## Poisson's ratio and bulk modulus for crystals that contain chromium

This table collects calculated Poisson's ratio and bulk modulus for 11 crystals that contain chromium, obtained with PET-OMat-S as implemented in UPET 0.3.1.

| crystal | structure | Poisson's ratio | bulk modulus (GPa) |
|---|---|---|---|
| CaZnCr4S8 | F-43m | 0.3823 | 76.04 |
| MnCrGeP | P3m1 | 0.2117 | 113.51 |
| LaCrSO2 | P4/mmm | 0.2749 | 128.97 |
| CrSi2 | I4/mmm | 0.1771 | 196.39 |
| CrN | I4/mmm | 0.2211 | 197.31 |
| V3CrO8 | C2/m | 0.2857 | 206.96 |
| Nb4CrN5 | C2/m | 0.3280 | 250.28 |
| Ti4CrWN6 | C2/m | 0.3064 | 258.72 |
| HfTi2CrN4 | Cmmm | 0.2727 | 263.95 |
| Cr3FeC4 | Pmmm | 0.2525 | 282.68 |
| Ta2Nb2CrN5 | P-6m2 | 0.2517 | 298.17 |

Among these crystals, the highest Poisson's ratio belongs to CaZnCr4S8, at 0.3823, and the lowest to CrSi2, at 0.1771. Between Poisson's ratio and bulk modulus, the table shows no evident trend. Although the Poisson's ratio of LaCrSO2 (0.2749) is close to that of HfTi2CrN4 (0.2727), their bulk modulus differs clearly, at 128.97 GPa and 263.95 GPa.